Below are the gap between filled and empty levels and defect formation energy of 8 point defects in crystals that contain platinum. Each value comes from a PBE+D3(BJ) calculation carried out in GPAW.

```json
[
  {"crystal": "HfPtSnSe6", "crystal structure": "P3m1", "defect": "Hf-on-Pt antisite, cell of 36 atoms", "gap between filled and empty levels (eV)": 0.000, "defect formation energy (eV)": -1.94},
  {"crystal": "PtSeS", "crystal structure": "P3m1", "defect": "F interstitial, cell of 25 atoms", "gap between filled and empty levels (eV)": 0.000, "defect formation energy (eV)": -0.97},
  {"crystal": "PtSn2S6", "crystal structure": "P-3m1", "defect": "Sn-on-Pt antisite, cell of 36 atoms", "gap between filled and empty levels (eV)": 0.648, "defect formation energy (eV)": -0.48},
  {"crystal": "PtSnSe2S2", "crystal structure": "P3m1", "defect": "Sn-on-Pt antisite, cell of 24 atoms", "gap between filled and empty levels (eV)": 0.188, "defect formation energy (eV)": -0.47},
  {"crystal": "Pt2Sn2SeS7", "crystal structure": "P3m1", "defect": "Sn interstitial, cell of 37 atoms", "gap between filled and empty levels (eV)": 0.000, "defect formation energy (eV)": 0.98},
  {"crystal": "HfPtSe3S", "crystal structure": "Pm", "defect": "S-on-Pt antisite, cell of 24 atoms", "gap between filled and empty levels (eV)": 0.165, "defect formation energy (eV)": 1.95},
  {"crystal": "PtSnS4", "crystal structure": "P2/m", "defect": "S vacancy (next to 2 Pt and 1 Sn), cell of 23 atoms", "gap between filled and empty levels (eV)": 0.273, "defect formation energy (eV)": 2.15},
  {"crystal": "HfPtS4", "crystal structure": "P2/m", "defect": "Hf vacancy, +1.6% biaxial strain in the (100) plane, cell of 23 atoms", "gap between filled and empty levels (eV)": 0.000, "defect formation energy (eV)": 7.23}
]
```

For these crystals, there is no evident connection between the defect formation energy and the gap between filled and empty levels. All defects considered here are neutral, with energies given for atoms exchanged with the pure elements.